Computed mean nearest-neighbour distance and surface energy across films with (010) faces that contain tungsten

We calculate mean nearest-neighbour distance and surface energy for 11 films with (010) faces that contain tungsten with SevenNet-0, using SevenNet 0.13.0, and list them below.

```
crystal,crystal structure,film,mean nearest-neighbour distance (Å),surface energy (J/m²)
TaWMo2(010),Cmm2,6.8 Å,2.69,2.85
TaW6(010),Fmmm,11.2 Å,2.70,3.06
WMoSi4(010),Cmmm,15.8 Å,2.58,1.16
TaWSi4(010),Cmmm,4.0 Å,2.58,1.41
WMo(010),Cmmm,8.9 Å,2.66,2.98
VW(010),Cmmm,11.0 Å,2.63,3.73
TaW(010),Cmmm,6.9 Å,2.72,3.06
NbWSi4(010),Cmmm,4.0 Å,2.60,1.47
NbW(010),Cmmm,9.1 Å,2.72,2.75
WMo3(010),Cmmm,8.9 Å,2.61,2.70
WMoSi3Ge(010),Amm2,4.6 Å,2.51,1.08
```

A larger mean nearest-neighbour distance mostly goes with a higher surface energy. Exceptions exist, among them NbW(010) and VW(010). The mean nearest-neighbour distance of NbW(010) is larger (2.72 Å versus 2.63 Å), while its surface energy is lower (2.75 J/m² versus 3.73 J/m²). The highest surface energy belongs to VW(010) (3.73 J/m²), the lowest to WMoSi3Ge(010) (1.08 J/m²).